The maximum atomic spin moment and density of states near the Fermi level of point defects in crystals that contain molybdenum

For 7 point defects in crystals that contain molybdenum we tabulate the maximum atomic spin moment and density of states near the Fermi level. These are computed results, obtained with PBE using SIESTA 5.4.2. We take the structures as relaxed with PBEsol, a separate method from the one behind the tabulated values.

```
crystal     crystal structure                                                              defect  max. spin moment of an atom (μB)  DOS within 0.4 eV of the Fermi level (states/eV per atom)
HfCo4Mo                 F-43m                                 Co-on-Mo antisite, cell of 24 atoms                             1.534                                                      1.524
Co2Mo                I4_1/amd  W-doped, −1.2% biaxial strain in the (001) plane, cell of 24 atoms                             0.638                                                      1.513
TaCo6Mo                 P-6m2                                          Ni-doped, cell of 24 atoms                             0.320                                                      0.899
Mn3Pt2Mo3               P-6m2                                                              25% Ga                             1.718                                                      0.859
TiAl4Ag2Mo             P4/mmm                                           W-doped, cell of 32 atoms                             1.094                                                      0.611
Mn2MoSi               Heusler                                 Mn-on-Si antisite, cell of 32 atoms                             1.732                                                      0.575
Sr2TiMoO6                I4/m                                          Fe-doped, cell of 40 atoms                             3.589                                                      0.290
```

The density of states near the Fermi level and the maximum atomic spin moment tend to move in opposite directions: a higher density of states near the Fermi level mostly goes with a smaller maximum atomic spin moment. The trend does not hold for the Co-on-Mo antisite in HfCo4Mo and Ni-doped TaCo6Mo. Although the density of states near the Fermi level of the Co-on-Mo antisite in HfCo4Mo is higher (1.524 states/eV per atom against 0.899 states/eV per atom), its maximum atomic spin moment of 1.534 μB is larger than the 0.320 μB of Ni-doped TaCo6Mo. The 3 crystals that contain cobalt have a mean maximum atomic spin moment of 0.831 μB, the others a mean of 2.033 μB. Of the crystals listed, Fe-doped Sr2TiMoO6 has the largest maximum atomic spin moment (3.589 μB) and Ni-doped TaCo6Mo the smallest (0.320 μB).